## Crystals that contain cobalt: elastic constant C13, elastic constant C11 and Young's modulus

We worked through 16 crystals that contain cobalt in SevenNet 0.13.0, computing the elastic constant C13, elastic constant C11 and Young's modulus of each with SevenNet-l3i5, and the results went into the table below.

| crystal | structure | C13 (GPa) | C11 (GPa) | Young's modulus (GPa) |
|---|---|---|---|---|
| Sr3Fe2CoO6 | P4/mmm | 41 | 174.76 | 120.1 |
| La2MnCoGe2 | P-4m2 | 50 | 103.08 | 49.1 |
| Al6CoCu2Ag | P3m1 | 75 | 163.94 | 92.3 |
| MnCoP | P-62m | 91 | 241.88 | 175.1 |
| CoPdSi2Ge2 | R-3m | 91 | 126.87 | 41.4 |
| Co2NiPdSn4 | P-3m1 | 99 | 133.98 | 64.0 |
| Al2CoAg | P4/mmm | 103 | 205.92 | 92.4 |
| FeCoNi3Pd3 | P-4m2 | 109 | 182.90 | 150.0 |
| CoNiRuGe6 | P3m1 | 111 | 130.38 | 25.8 |
| Co3RuSi3Ge | R3 | 127 | 273.13 | 183.4 |
| Al5Co2Cu3 | P4/mmm | 127 | 186.51 | 100.4 |
| ZrCoP | P-62m | 146 | 207.04 | 111.8 |
| Co2Ni2RuSi10 | R3m | 156 | 203.92 | 79.9 |
| MnCoNi3Pt3 | P-4m2 | 180 | 290.85 | 224.6 |
| Co3PdSi4 | R3 | 180 | 295.37 | 141.4 |
| CoNi4 | I4/m | 185 | 328.04 | 253.7 |

There was a rough trend: a higher Young's modulus tended to come with a higher elastic constant C11. Sr3Fe2CoO6 and Al2CoAg were among the cases that broke the trend. With 120.1 GPa, Sr3Fe2CoO6 had a Young's modulus that was higher than the 92.4 GPa of Al2CoAg, and still its elastic constant C11 of 174.76 GPa was lower than the 205.92 GPa of Al2CoAg. Among the 4 crystals that contain germanium, the average Young's modulus was 74.9 GPa, against 133.8 GPa among all the others. The highest Young's modulus in the table belonged to CoNi4 (253.7 GPa), and the lowest Young's modulus belonged to CoNiRuGe6 (25.8 GPa). We should keep in mind that calculations of this kind do not settle whether all of these crystals can be made. Some are known only on paper.